We calculated the lattice thermal conductivity at 300 K and lattice parameter a of 8 crystals of space group I-42d with r2SCAN. The runs were done in the unnamed code. The table below collects the results.

\begin{tabular}{lrr}
\hline
crystal & lattice thermal conductivity at 300 K (W/(m K)) & a (Å) \\
\hline
GaAgTe2 & 2.0 & 6.36 \\
GaAgSe2 & 1.0 & 6.02 \\
CdSiAs2 & 8.0 & 5.92 \\
Mg2SeS & 13.8 & 5.81 \\
MgHgS2 & 1.3 & 5.77 \\
MgCdS2 & 8.4 & 5.76 \\
MgZnS2 & 14.4 & 5.54 \\
GaAlP2 & 44.8 & 5.47 \\
\hline
\end{tabular}

Among these crystals, the lattice thermal conductivity at 300 K is highest for GaAlP2 (44.8 W/(m K)). It is lowest for GaAgSe2 (1.0 W/(m K)). A larger lattice parameter a usually goes with a lower lattice thermal conductivity at 300 K in this set.

An exception appears for CdSiAs2 and MgHgS2. Their lattice parameters a are 5.92 Å and 5.77 Å, so the lattice parameter a of CdSiAs2 is larger. Their lattice thermal conductivities at 300 K are 8.0 W/(m K) and 1.3 W/(m K), so the lattice thermal conductivity at 300 K of CdSiAs2 is higher. Moving one element down its group gives MgZnS2 14.4 W/(m K), MgCdS2 8.4 W/(m K), MgHgS2 1.3 W/(m K). The lattice thermal conductivity at 300 K decreases steadily.